**Crystals of space group Immm: calculated formation energy and minimum direct gap**

Calculations with PBEsol, carried out in Quantum ESPRESSO, provide the formation energy and minimum direct gap of the 12 crystals of space group Immm listed below. The mean atomic mass listed in the table is obtained from the formula and not from the calculations.

| crystal | mean atomic mass (u) | formation energy (eV/atom) | minimum direct gap (eV) |
|---|---|---|---|
| Sc2TaNbO8 | 41 | -3.1776 | 2.312 |
| HfSi2GeO8 | 36 | -2.6037 | 2.462 |
| MgZnCd2F8 | 39 | -2.5075 | 3.502 |
| Mg4ZnO5 | 24 | -2.5046 | 3.539 |
| Sc3Hf2N3O4 | 50 | -2.2729 | 0.301 |
| K2TiO3 | 29 | -2.1522 | 1.519 |
| Cd2HgF6 | 60 | -1.9095 | 1.799 |
| SiGeSn2O8 | 39 | -1.8938 | 1.411 |
| Sc6GaN7 | 31 | -1.8054 | 0.411 |
| Sc4Al3N7 | 26 | -1.7132 | 0.702 |
| BaS2 | 67 | -1.4525 | 1.233 |
| MgCd2S3 | 58 | -0.8471 | 0.626 |

The highest formation energy in the table belongs to MgCd2S3 (-0.8471 eV/atom). The lowest belongs to Sc2TaNbO8 (-3.1776 eV/atom). A tendency is apparent: where the formation energy is higher, the minimum direct gap is usually smaller. This does not hold for BaS2 and Sc3Hf2N3O4. The formation energy is -1.4525 eV/atom for BaS2 and -2.2729 eV/atom for Sc3Hf2N3O4, whereas the minimum direct gap is 1.233 eV for BaS2 and 0.301 eV for Sc3Hf2N3O4, so that the minimum direct gap of BaS2 is larger. A further exception concerns Mg4ZnO5 and Sc2TaNbO8: Mg4ZnO5 has the higher formation energy (-2.5046 eV/atom against -3.1776 eV/atom), yet its minimum direct gap (3.539 eV) is larger than that of Sc2TaNbO8 (2.312 eV). A mean formation energy of -2.4341 eV/atom is obtained for the 6 crystals that contain oxygen, against -1.7059 eV/atom for all others.

Calculations of this kind do not establish whether all of these crystals can be made, and some of them exist only on paper.